### Bulk modulus and elastic constant C13 computed for crystals of three elements

Calculated values of bulk modulus and elastic constant C13 for 13 crystals of three elements follow. Method: PET-MAD-S 1.6, program: UPET 0.3.1.

```
crystal           bulk modulus (GPa)  C13 (GPa)
Nb4CN2 (I-4m2)                 237.9     135.88
Ta2VN3 (P-6m2)                 298.3     107.21
YInN2 (R-3m)                   185.0     105.89
InCu2Au (P-3m1)                103.9      99.46
ZnInAg6 (P4/mmm)                79.2      72.94
In4Au3P7 (R3m)                  78.0      53.84
Zn3CdS4 (P3m1)                  69.6      44.46
Cu2BrCl (P3m1)                  55.6      43.91
GaAlP2 (R3m)                    79.6      37.57
RbLuF4 (R-3m)                   59.2      34.38
Li4AgI5 (R-3m)                  23.8      13.49
RbAsTe2 (P4/mbm)                16.6       7.67
Rb2ClF (P4/mmm)                 20.3       6.14
```

Of all entries, Nb4CN2 reaches the highest elastic constant C13 (135.88 GPa), while Rb2ClF has the lowest (6.14 GPa). Where the elastic constant C13 is higher, the bulk modulus is usually higher too.

In4Au3P7 and GaAlP2 go against this: In4Au3P7 has the higher elastic constant C13 (53.84 GPa against 37.57 GPa), yet its bulk modulus is lower, 78.0 GPa against 79.6 GPa. The 3 crystals that contain nitrogen have a mean elastic constant C13 of 116.33 GPa, the others one of 41.39 GPa.